**Crystals that contain phosphorus: volume per atom and minimum direct gap**

For 7 crystals that contain phosphorus, volume per atom and minimum direct gap were computed with SIESTA 5.4.2 at the BLYP level and are collected below. The formula alone determines the mean atomic mass listed in the table.

| crystal | volume per atom (Å³) | minimum direct gap (eV) | mean atomic mass (u) |
|---|---|---|---|
| Na3P (P6_3/mmc) | 24.365 | 0.488 | 24.99 |
| BPO4 (I-4) | 10.974 | 7.519 | 17.63 |
| Li3PO4 (Pmn2_1) | 10.290 | 5.819 | 14.47 |
| LiBeP (P4/nmm) | 13.483 | 1.792 | 15.64 |
| B3PN2 (Imm2) | 8.117 | 1.319 | 15.24 |
| Li4CdP2 (R-3m) | 20.288 | 1.241 | 28.87 |
| Zn2PCl (P-4m2) | 27.075 | 0.578 | 49.30 |

We find the smallest volume per atom for B3PN2, 8.117 Å³, and the largest for Zn2PCl, 27.075 Å³. Where the volume per atom is larger, the mean atomic mass is usually higher too. Compared with Li4CdP2, Na3P has a larger volume per atom (24.365 Å³ versus 20.288 Å³) and yet a lower mean atomic mass (24.99 u versus 28.87 u).